# Table: effective electron mass, density and minimum direct gap of crystals of space group R3m

The table lists effective electron mass, density and minimum direct gap for 9 crystals of space group R3m. All values were calculated with r2SCAN-L in VASP.

```
crystal   electron mass (mₑ)  density (g/cm³)  minimum direct gap (eV)
AlGaB2N4               0.431             4.29                      3.7
MgSc2O4                0.842             3.48                      3.5
Sc2ZnO4                0.829             4.22                      3.2
B5As4P                 0.317             4.78                      2.5
Sc2CdO4                0.496             4.72                      2.4
B5SbAs4                0.309             5.38                      1.7
BaPH                   0.461             3.83                      1.4
BaAsH                  0.437             4.54                      1.3
BaSbH                  0.408             4.75                      1.2
```

The density ranges from 3.48 g/cm³ for MgSc2O4 to 5.38 g/cm³ for B5SbAs4. Effective electron mass and density tend to move in opposite directions. Where the effective electron mass is larger, the density is usually lower. Sc2CdO4 and AlGaB2N4 are one exception. The effective electron mass of Sc2CdO4 is larger (0.496 mₑ against 0.431 mₑ). But its density is higher (4.72 g/cm³ against 4.29 g/cm³). Group the crystals. 3 of them contain arsenic, with a mean density of 4.90 g/cm³. The others give a mean of 4.21 g/cm³.